### Table of shortest interatomic distance and volume per atom for crystals that contain aluminium

This log entry collects the shortest interatomic distance and volume per atom of 16 crystals that contain aluminium, calculated at the PBEsol level in the unnamed code. The column for mean atomic mass is fixed by each formula and was not calculated.

```
crystal  structure  shortest distance (Å)  volume per atom (Å³)  mean atomic mass (u)
AlN       wurtzite                   1.89                  10.5                 20.49
AlN       P6_3/mmc                   1.91                   9.8                 20.49
V2AlC     P6_3/mmc                   2.00                  11.7                 35.22
Ti3AlC2   P6_3/mmc                   2.06                  12.4                 32.43
Ti3AlC       Pm-3m                   2.07                  14.2                 36.52
Ru2AlC    P6_3/mmc                   2.09                  11.8                 60.28
Al3Ni         Pnma                   2.43                  14.4                 34.91
Al2Cu        Fm-3m                   2.48                  15.7                 39.17
Al3Ru2      I4/mmm                   2.51                  13.5                 56.62
MnAl     CsCl type                   2.52                  12.4                 40.96
Al2Pt        Fm-3m                   2.55                  17.1                 83.01
AlPt3       I4/mcm                   2.58                  14.6                153.06
AlRu     CsCl type                   2.58                  13.2                 64.03
TaAl3       I4/mmm                   2.71                  15.6                 65.47
Ti3Al     P6_3/mmc                   2.79                  16.1                 42.65
ScAl     CsCl type                   2.90                  18.7                 35.97
```

Of all entries, ScAl comes out with the largest volume per atom (18.7 Å³) and AlN (P6_3/mmc) with the smallest volume per atom (9.8 Å³). Sorting by volume per atom roughly sorts by shortest interatomic distance as well, with a larger volume per atom usually meaning a larger shortest interatomic distance. Compared with AlRu, Al2Cu has a larger volume per atom, 15.7 Å³ against 13.2 Å³, and nevertheless a smaller shortest interatomic distance, 2.48 Å against 2.58 Å.